Table: mean nearest-neighbour distance, density and formation energy of crystals of space group Pmm2

I've put the mean nearest-neighbour distance, density and formation energy of 9 crystals of space group Pmm2 into the table below. The figures come from r2SCAN calculations run in the unnamed plane-wave code.

| crystal | mean nearest-neighbour distance (Å) | density (g/cm³) | formation energy (eV/atom) |
|---|---|---|---|
| Ti2TaNi6Pt3 | 2.584 | 12.97 | -0.5309 |
| RhRu5 | 2.632 | 12.45 | -0.0005 |
| ZnCuAgPt | 2.596 | 12.41 | -0.1348 |
| NiRu11 | 2.613 | 12.18 | 0.0370 |
| SrHf2PbO6 | 2.153 | 8.76 | -3.1879 |
| In4Ni6CuPd | 2.494 | 8.54 | -0.0285 |
| NbPb2SbO6 | 2.037 | 7.25 | -1.6411 |
| ReW3O12 | 1.809 | 7.03 | -2.1514 |
| Ga3BSbP3 | 2.293 | 4.57 | -0.2223 |

- In most cases a larger mean nearest-neighbour distance goes with a higher formation energy, although there are exceptions.
- Ti2TaNi6Pt3 has a larger mean nearest-neighbour distance than In4Ni6CuPd (2.584 Å against 2.494 Å), but its formation energy, -0.5309 eV/atom, is lower than that of In4Ni6CuPd, -0.0285 eV/atom.
- The mean nearest-neighbour distance ranges from 1.809 Å for ReW3O12 up to 2.632 Å for RhRu5.